### Crystals that contain silver: bulk modulus, volume per atom and formation energy

The table lists the bulk modulus, volume per atom and formation energy of 10 crystals that contain silver, calculated with LDA in VASP. The mean atomic mass is not a calculated result. It follows from the formula.

```
crystal        structure  bulk modulus (GPa)  volume per atom (Å³)  mean atomic mass (u)  formation energy (eV/atom)
TlAg              P4/mmm                70.3                20.759                 156.1                       0.162
AgAuHgSiTe4          I-4                57.0                29.692                 130.5                      −0.030
AgInTe2            I-42d                49.8                32.016                 119.5                      −0.208
InCdAg              Fmmm                80.0                20.284                 111.7                      −0.026
Ag3AuS2              R32                69.5                21.820                  97.5                      −0.040
YInAg2Se4            I-4                58.1                27.372                  91.9                      −0.654
CoAg             WC type               177.2                13.268                  83.4                       0.486
NiAg             WC type               180.4                13.156                  83.3                       0.287
Na4Ag4TeSe2S        I4mm                45.0                20.628                  70.1                      −0.585
Fe3Ag         Cu3Au type               151.7                11.989                  68.9                       0.385
```

A higher formation energy generally goes with a higher bulk modulus. Compare AgInTe2 with YInAg2Se4: the formation energy is −0.208 eV/atom and −0.654 eV/atom, so AgInTe2 has the higher formation energy. The bulk modulus of AgInTe2 (49.8 GPa) is nevertheless lower than that of YInAg2Se4 (58.1 GPa).